The Fermi velocity and density of states near the Fermi level in this table came from r2SCAN+rVV10 calculations run in VASP, one for each of the 12 elemental crystals. The geometries came from an earlier relaxation with PBEsol.

| crystal | structure | mean Fermi velocity (×10⁵ m/s) | DOS within 0.2 eV of the Fermi level (states/eV per atom) |
|---|---|---|---|
| Cu | fcc | 11.5 | 0.3 |
| W | bcc | 8.7 | 0.4 |
| Co | fcc | 5.3 | 0.7 |
| Co | hcp | 4.1 | 0.8 |
| Ir | fcc | 8.3 | 0.9 |
| Tc | hcp | 5.5 | 1.0 |
| Fe | hcp | 3.8 | 1.2 |
| Rh | fcc | 6.5 | 1.2 |
| V | bcc | 4.2 | 1.6 |
| Ni | hcp | 2.4 | 1.7 |
| Pd | P6_3/mmc | 2.5 | 2.0 |
| Pd | hcp | 2.7 | 2.2 |

For Fermi velocity, the range ran from 2.4 ×10⁵ m/s for Ni up to 11.5 ×10⁵ m/s for Cu. When we lined up density of states near the Fermi level against Fermi velocity, the crystals with a higher density of states near the Fermi level mostly had a lower Fermi velocity, though not in every case. Take Rh and Co (hcp). Rh had a higher density of states near the Fermi level (1.2 states/eV per atom vs. 0.8 states/eV per atom) but a higher Fermi velocity (6.5 ×10⁵ m/s vs. 4.1 ×10⁵ m/s), which went against the trend.